### Comparing lattice parameter a and band gap among crystals of space group I-4 that contain tellurium

Here we look at 11 crystals of space group I-4 that contain tellurium. Their lattice parameter a and band gap, as listed below, are results of calculations with HSE06, performed in the unnamed plane-wave code.

| crystal | a (Å) | band gap (eV) |
|---|---|---|
| GaInCdTe4 | 6.235 | 1.803 |
| LiAl2AgTe4 | 6.373 | 2.748 |
| NaGa2AgTe4 | 6.658 | 1.616 |
| CdCuAgGeTe4 | 6.306 | 0.617 |
| ZnCu2GeTe4 | 6.056 | 0.691 |
| GaInHgTe4 | 6.220 | 1.403 |
| CdCuAgSiTe4 | 6.260 | 1.157 |
| Lu4GeSnTe2 | 6.664 | 0.777 |
| MnCuAgSiTe4 | 6.208 | 1.310 |
| MgGaInTe4 | 6.220 | 2.143 |
| AlGaCuAgTe4 | 6.093 | 0.958 |

Of the crystals in the table, Lu4GeSnTe2 has the largest lattice parameter a, 6.664 Å, and ZnCu2GeTe4 has the smallest, 6.056 Å. In this table, lattice parameter a and band gap show no clear relation to each other. It is useful to divide the table into two groups. For the 5 crystals that contain copper, the mean lattice parameter a is 6.185 Å. For the other crystals it is 6.395 Å.